### Films that contain lead: band gap and surface energy

For this part of the report we calculated the band gap and surface energy of 6 films that contain lead using r2SCAN in VASP 6.6.1, and the results are collected in the table.

```
crystal         crystal structure    film  band gap (eV)  surface energy (J/m²)
PbF2(001)                    Pnma   7.6 Å          4.988                   0.26
PbHBrO(100)                  Pnma   3.6 Å          3.092                   0.33
ZnPbS2(11-20)                 R3m   3.9 Å          2.269                   0.29
Pb4TeSeS2(100)               C2/m  14.0 Å          1.457                   0.39
Pb5SeS4(100)                 C2/m  18.5 Å          0.880                   0.41
CdPbAsP(010)                   Cc   8.6 Å          0.661                   0.52
```

When we compare the surface energy with the band gap, we see that a higher surface energy usually comes with a smaller band gap. PbHBrO(100) and ZnPbS2(11-20) depart from this pattern. The surface energy is higher for PbHBrO(100) (0.33 J/m²) than for ZnPbS2(11-20) (0.29 J/m²), yet the band gap of PbHBrO(100), at 3.092 eV, is larger than the 2.269 eV found for ZnPbS2(11-20). CdPbAsP(010) comes out with the highest surface energy in the table, 0.52 J/m², while PbF2(001) has the lowest, 0.26 J/m².